Lattice parameter c, minimum optical phonon frequency and bulk modulus of crystals of space group P2/m

For 6 crystals of space group P2/m, the lattice parameter c, minimum optical phonon frequency and bulk modulus were calculated with LDA using the unnamed code, and the results are given below.

| crystal | c (Å) | min. optical phonon at Γ (cm⁻¹) | bulk modulus (GPa) |
|---|---|---|---|
| FeRuS4 | 5.441 | 186 | 186.03 |
| FeRuSe4 | 5.779 | 138 | 151.68 |
| FeRuTe4 | 6.235 | 109 | 122.68 |
| CoNi2RuSi8 | 6.639 | 81 | 178.27 |
| LiAg2 | 6.839 | 53 | 66.27 |
| GePb3 | 6.866 | 22 | 48.57 |

The highest minimum optical phonon frequency in the table belongs to FeRuS4, at 186 cm⁻¹, and the lowest to GePb3, at 22 cm⁻¹. Sorted by minimum optical phonon frequency, the crystals stand in exactly the reverse order to that by lattice parameter c. Averaged over the 3 crystals that contain iron, the minimum optical phonon frequency is 144 cm⁻¹. For the rest it is 52 cm⁻¹.